Crystals of space group P-3m1 compared by shear modulus, bulk modulus, formation energy and elastic constant C33

This table contains calculated values of shear modulus, bulk modulus, formation energy and elastic constant C33 for 12 crystals of space group P-3m1. All calculations were done in UPET using PET-OMAD-S.

| crystal | shear modulus (GPa) | bulk modulus (GPa) | formation energy (eV/atom) | C33 (GPa) |
|---|---|---|---|---|
| CaCd2Sb2 | 18.3 | 43.7 | −0.462 | 66.6 |
| ZnPb2Te3 | 12.2 | 45.0 | −0.282 | 76.2 |
| Ta2VC3 | 172.6 | 302.0 | −0.614 | 457.6 |
| Zr3CN2 | 144.4 | 229.2 | −1.672 | 380.7 |
| SrMg2Si2 | 12.6 | 39.1 | −0.058 | 41.8 |
| Sc3Si2Cl | 30.6 | 60.6 | −0.906 | 106.3 |
| YGa2N3 | 76.8 | 183.2 | −0.635 | 360.6 |
| ZnAl2Pt | 17.4 | 75.4 | −0.426 | 230.4 |
| NbAl2Ru3 | 111.3 | 218.0 | −0.658 | 367.0 |
| Ca2MgS3 | 40.7 | 63.9 | −1.963 | 113.8 |
| Li13Ge5 | 25.8 | 34.1 | −0.377 | 108.3 |
| Al2CdPt | 21.8 | 58.0 | −0.405 | 209.1 |

With 457.6 GPa, Ta2VC3 has the highest elastic constant C33 in the table, while SrMg2Si2 has the lowest, 41.8 GPa. A higher bulk modulus usually goes together with a higher elastic constant C33 in this table. This does not hold for CaCd2Sb2 and Li13Ge5: CaCd2Sb2 has the higher bulk modulus of the two, 43.7 GPa compared with 34.1 GPa, while its elastic constant C33 of 66.6 GPa is lower than the 108.3 GPa of Li13Ge5.